### Computed maximum shift of a host atom, density of states near the Fermi level and outward shift of the neighbours for carbon vacancies

Each row holds one of 21 carbon vacancies, together with its maximum shift of a host atom, density of states near the Fermi level and outward shift of the neighbours. The values come from PBE calculations run in the unnamed code.

| crystal | crystal structure | defect | max. shift of a host atom (Å) | DOS within 0.4 eV of the Fermi level (states/eV per atom) | mean outward shift of neighbours (Å) |
|---|---|---|---|---|---|
| Si5Ge3SnC3 | Cm | C vacancy (next to 3 Si), cell of 23 atoms | 0.778 | 0.17 | 0.5 |
| ZrHfAl4C5 | R3m | C vacancy (site 4 of 5), cell of 32 atoms | 0.457 | 0.08 | 0.1 |
| Si3Ge3Sn2C2 | P1 | C vacancy (next to 1 Si), cell of 29 atoms | 0.453 | 0.20 | -0.2 |
| In2CO | R3m | C vacancy, cell of 27 atoms | 0.217 | 0.15 | 0.0 |
| Si6GeSnC6 | R3m | C vacancy (site 5 of 6), cell of 41 atoms | 0.199 | 0.19 | 0.0 |
| ScNbC2 | R-3m | C vacancy, −0.5% biaxial strain in the (0001) plane, cell of 27 atoms | 0.139 | 0.24 | 0.1 |
| TiTaC2 | P4/mmm | C vacancy (next to 2 Ta and 4 Ti), cell of 31 atoms | 0.115 | 0.29 | 0.1 |
| WMoC | I-4m2 | C vacancy (next to 4 Mo and 2 W), cell of 29 atoms | 0.100 | 0.48 | 0.0 |
| Hf2CN | C2/m | C vacancy, cell of 31 atoms | 0.098 | 0.24 | 0.1 |
| In2CN | R-3m | C vacancy, cell of 27 atoms | 0.098 | 0.32 | 0.1 |
| NbC | rock salt | C vacancy, cell of 53 atoms | 0.091 | 0.40 | 0.1 |
| ZrTi2C3 | P-3m1 | C vacancy (next to 6 Ti), cell of 23 atoms | 0.086 | 0.25 | 0.1 |
| ZrHf3C4 | Pmmm | C vacancy (site 1 of 3), cell of 31 atoms | 0.084 | 0.20 | 0.1 |
| HfTaNb2C3 | R3m | C vacancy (next to 3 Hf and 3 Ta), cell of 27 atoms | 0.083 | 0.45 | 0.1 |
| Nb4PC2S | P-6m2 | C vacancy, +2.4% biaxial strain in the (0001) plane, cell of 31 atoms | 0.081 | 0.39 | 0.0 |
| TaNb3C3 | R3m | C vacancy (site 1 of 3), +1.5% biaxial strain in the (0001) plane, cell of 27 atoms | 0.080 | 0.48 | 0.0 |
| Ti3WC4 | R-3m | C vacancy (next to 3 Ti and 3 W), cell of 31 atoms | 0.071 | 0.28 | 0.1 |
| Ti8C5 | R-3m | C vacancy (site 1 of 3), cell of 25 atoms | 0.064 | 0.64 | 0.1 |
| TiTa2NbC4 | R3m | C vacancy (next to 6 Ta), cell of 31 atoms | 0.047 | 0.33 | 0.0 |
| Nb3CN2 | P-6m2 | C vacancy, cell of 23 atoms | 0.033 | 0.35 | 0.0 |
| MoC | WC type | C vacancy, cell of 35 atoms | 0.031 | 0.28 | 0.0 |

The highest density of states near the Fermi level in the table belongs to the C vacancy in Ti8C5, at 0.64 states/eV per atom, and the lowest to the C vacancy in ZrHfAl4C5, at 0.08 states/eV per atom. Crystals with a higher density of states near the Fermi level mostly have a smaller maximum shift of a host atom, though not every pair follows this. Not every pair follows this. The C vacancy in WMoC has a higher density of states near the Fermi level than the C vacancy in Ti3WC4, 0.48 states/eV per atom against 0.28 states/eV per atom, yet its maximum shift of a host atom is larger: 0.100 Å against 0.071 Å. The 3 crystals that contain zirconium have a mean density of states near the Fermi level of 0.18 states/eV per atom. For the others, the mean is 0.33 states/eV per atom.